Calculated minimum optical phonon frequency and volume per atom of crystals that contain silicon

For each of 19 crystals that contain silicon, minimum optical phonon frequency and volume per atom are given. These were obtained with HSE06, run in the unnamed code.

```
crystal               min. optical phonon at Γ (cm⁻¹)  volume per atom (Å³)
Si3Sb4 (P6_3/m)                                -135.8                 31.85
SiPbAs2 (I-42d)                                  32.1                 24.98
SiSnPb2P4 (I-4)                                  33.8                 24.83
SiGePb6O2 (P4/mmm)                              -86.1                 24.38
SiSnP2 (I-42d)                                   53.9                 21.39
BeCdSi2As4 (I-4)                                 79.3                 21.34
CdCu2SiSe2S2 (Fmm2)                              54.6                 21.03
Zn2SiSnP4 (I-4)                                  96.0                 20.88
ZrTaSi (P4/nmm)                                 133.7                 18.06
TiPd3Si8 (Pm-3m)                               -128.3                 16.33
NbSi2 (Cmcm)                                    106.9                 14.82
TiSi2 (Cmcm)                                    199.1                 14.00
RuSi (Pnma)                                     124.6                 13.21
VSi2 (Cmcm)                                     145.0                 12.80
Be2Si (antifluorite)                            376.7                 12.23
TaNi6Si4 (P-6m2)                                110.5                 11.65
Si3N4 (P6_3/m)                                  182.8                 10.37
SiC (R3m)                                       103.0                 10.28
SiO2 (Pa-3)                                     344.1                  7.24
```

Where the minimum optical phonon frequency is higher, the volume per atom is usually smaller. Against this trend, the volume per atom of TiSi2 (14.00 Å³) is larger than that of SiC (10.28 Å³), even though the minimum optical phonon frequency of TiSi2 (199.1 cm⁻¹) is higher than that of SiC (103.0 cm⁻¹). A further exception is found for SiSnP2 and TiPd3Si8: SiSnP2 has the higher minimum optical phonon frequency (53.9 cm⁻¹ against -128.3 cm⁻¹), yet its volume per atom is larger than that of TiPd3Si8 (21.39 Å³ against 16.33 Å³). Be2Si has the highest minimum optical phonon frequency in the table, at 376.7 cm⁻¹. Si3Sb4 has the lowest, at -135.8 cm⁻¹.

In the phonon table, an imaginary frequency is listed as a negative value. Such a mode means that the structure is unstable as given.